# Calculated density of states near the Fermi level, maximum atomic spin moment and degree of spin polarisation near the Fermi level of crystals of space group Amm2

For 8 crystals of space group Amm2, the following table gives the density of states near the Fermi level, maximum atomic spin moment and degree of spin polarisation near the Fermi level as calculated with PBE in GPAW 26.7.0. We use crystal structures that were relaxed beforehand with PBEsol. We take the mean atomic mass directly from the formula rather than from the calculations.

```
crystal   DOS within 0.2 eV of the Fermi level (states/eV per atom)  max. spin moment of an atom (μB)  mean atomic mass (u)  degree of spin polarisation (%)
Al2Co3Ni                                                       0.88                             1.587                  48.2                             60.5
Fe6CoPd                                                        0.76                             2.708                  62.6                             50.2
Fe6CoNi                                                        0.92                             2.584                  56.6                             40.5
Fe6CoPt                                                        0.63                             2.700                  73.6                             40.3
VMnAl2B2                                                       0.43                             0.830                  30.2                             31.6
TiAl3CoW                                                       0.64                             0.453                  61.9                             24.1
Co3Rh3W2                                                       0.62                             0.627                 106.7                             10.1
FeNiB2                                                         0.43                             1.014                  34.0                              8.6
```

Al2Co3Ni has the highest degree of spin polarisation near the Fermi level in the table, 60.5 %, and FeNiB2 has the lowest, 8.6 %. The degree of spin polarisation near the Fermi level and the density of states near the Fermi level largely go together: a higher degree of spin polarisation near the Fermi level usually comes with a higher density of states near the Fermi level. Compared with Co3Rh3W2, VMnAl2B2 has a higher degree of spin polarisation near the Fermi level, 31.6 % against 10.1 %, but a density of states near the Fermi level that is lower, 0.43 states/eV per atom against 0.62 states/eV per atom. The series Fe6CoNi 40.5 %, Fe6CoPd 50.2 %, Fe6CoPt 40.3 % differs only in one element, taken from successive rows of one group, and the degree of spin polarisation near the Fermi level does not follow a single direction.